Values of density and mean nearest-neighbour distance for 10 crystals that contain tin. They were calculated in CP2K 2026.2 with optB88-vdW. Mean atomic mass does not depend on the calculations. The formula fixes it.

\begin{tabular}{lrrrr}
\hline
crystal & structure & density (g/cm³) & mean nearest-neighbour distance (Å) & mean atomic mass (u) \\
\hline
Hf2Sn2Se3S5 & Cm & 5.575 & 2.60 & 82.63 \\
SiSn & Pmma & 4.351 & 2.55 & 73.40 \\
SiSn2Pb & Pmm2 & 5.700 & 2.77 & 118.18 \\
SnC & P6\_3mc & 6.462 & 2.22 & 65.36 \\
SiGeSn & Cm & 4.532 & 2.53 & 73.14 \\
SnTeSe & P3m1 & 6.104 & 2.97 & 108.43 \\
Si3Ge5Sn3C & P3m1 & 4.739 & 2.41 & 67.96 \\
CsSnI3 & cubic perovskite & 4.220 & 3.41 & 126.46 \\
HfSnO4 & R-3m & 8.952 & 2.19 & 60.20 \\
ZrSnTe4 & P2/m & 5.903 & 2.95 & 120.06 \\
\hline
\end{tabular}

The largest mean nearest-neighbour distance is that of CsSnI3, at 3.41 Å. The smallest mean nearest-neighbour distance is that of HfSnO4, at 2.19 Å. A larger mean nearest-neighbour distance mostly goes with a higher mean atomic mass in this table. An example that breaks the trend is SnTeSe, whose mean nearest-neighbour distance of 2.97 Å is larger than the 2.77 Å of SiSn2Pb, but whose mean atomic mass of 108.43 u is lower than the 118.18 u of SiSn2Pb.